The table below gives calculated effective hole mass, band gap and mean nearest-neighbour distance for 13 crystals that contain magnesium, obtained with PBEsol as implemented in VASP. The column giving mean atomic mass is obtained from each formula and is not an outcome of the calculations.

```
crystal             hole mass (mₑ)  mean atomic mass (u)  band gap (eV)  mean nearest-neighbour distance (Å)
MgZrHfPbO6 (I-4)             0.896                 59.72            3.1                                2.141
MgCd2Se2S (P2_1)             0.359                 73.19            1.4                                2.513
MgZnAl4S8 (F-43m)            0.694                 32.44            2.4                                2.374
MgHfTiO5 (Amm2)              3.008                 41.33            3.1                                1.952
MgTi2CdO6 (R3)               1.933                 32.84            3.0                                1.914
Mg3Zn5CdSe9 (P31m)           0.278                 67.94            1.3                                2.476
MgSn3O4 (Pm)                 0.908                 55.55            0.9                                2.042
MgGe2SnN4 (Cm)               0.807                 43.04            0.8                                1.909
MgSnSe2 (Pm)                 0.550                 75.24            0.9                                2.618
Mg6Cd2SeS7 (Cm)              0.598                 42.13            2.2                                2.463
MgAl4CoO8 (F-43m)            4.003                 22.80            0.8                                1.921
Mg3Pb5O8 (Imm2)              2.245                 77.31            2.1                                2.098
MgPb3Se2S2 (Cm)              0.193                108.50            0.5                                2.787
```

The largest mean nearest-neighbour distance in the table belongs to MgPb3Se2S2 (2.787 Å), and the smallest to MgGe2SnN4 (1.909 Å). Sorting the table by effective hole mass shows that the mean nearest-neighbour distance is mostly smaller where the effective hole mass is larger, though not in every case. Mg3Pb5O8 and MgGe2SnN4 go against this tendency. The effective hole mass of Mg3Pb5O8 is larger (2.245 mₑ compared with 0.807 mₑ), but its mean nearest-neighbour distance, at 2.098 Å, is larger than the 1.909 Å of MgGe2SnN4.

Band gaps calculated with PBEsol are usually smaller than measured ones.